Effective electron mass, density and mean nearest-neighbour distance of crystals that contain fluorine, calculated

We calculated effective electron mass, density and mean nearest-neighbour distance for 6 crystals that contain fluorine. The runs used vdW-DF2 in SIESTA. Results are in the table. Note on the mass column: it is taken from the formula and was not calculated.

```
crystal           electron mass (mₑ)  mean atomic mass (u)  density (g/cm³)  mean nearest-neighbour distance (Å)
CsF (rock salt)                0.405                    76             4.48                                3.043
RbKCd2F6 (Fm-3m)               0.433                    46             4.17                                2.447
CdSnF6 (R-3)                   0.517                    43             4.71                                2.085
RbKCa2F6 (Fm-3m)               0.535                    32             2.87                                2.446
Li2ZnCdF6 (R3)                 0.526                    31             4.33                                1.996
RbKMg2F6 (Fm-3m)               0.496                    29             3.38                                2.236
```

The effective electron mass ranges from 0.405 mₑ for CsF to 0.535 mₑ for RbKCa2F6. In most cases, a larger effective electron mass goes with a smaller mean nearest-neighbour distance. RbKCa2F6 and CdSnF6 go against this. RbKCa2F6 has the larger effective electron mass (0.535 mₑ against 0.517 mₑ), yet its mean nearest-neighbour distance is larger: 2.446 Å against 2.085 Å.